# Crystals of three elements compared by density and volume per atom

For this exercise we calculated the density and volume per atom of 6 crystals of three elements with PBE, using GPAW 26.7.0, and collected the results in the table. Mind that the mean atomic mass was not calculated in the same sense as the other columns: it is fixed by the chemical formula.

| crystal | structure | mean atomic mass (u) | density (g/cm³) | volume per atom (Å³) |
|---|---|---|---|---|
| HfTiC2 | R-3m | 62.59 | 9.08 | 11.4 |
| PdPt2Se3 | Cmc2_1 | 122.25 | 10.51 | 19.3 |
| Ga2Pt3Sn2 | Cm | 137.44 | 11.63 | 19.6 |
| Zn4TeSe3 | P3m1 | 78.25 | 5.20 | 25.0 |
| AlTlBi2 | P4/mmm | 162.33 | 9.34 | 28.8 |
| CsRbH2 | R-3m | 55.10 | 3.01 | 30.4 |

- Compare the density with the mean atomic mass: where one is higher, the other is usually higher too.
- A counterexample is found in HfTiC2 and Zn4TeSe3: 9.08 g/cm³ against 5.20 g/cm³ in density, so HfTiC2 has the higher density, but 62.59 u against 78.25 u in mean atomic mass, so its mean atomic mass is lower.
- Although Zn4TeSe3 has the heavier atoms, it is less dense than HfTiC2. This is entirely due to the volume per atom, which is 25.0 Å³ for Zn4TeSe3 and 11.4 Å³ for HfTiC2. Density is mean atomic mass over volume per atom, so the extra room more than offsets the extra mass.
- The density ranges from 3.01 g/cm³ for CsRbH2 to 11.63 g/cm³ for Ga2Pt3Sn2.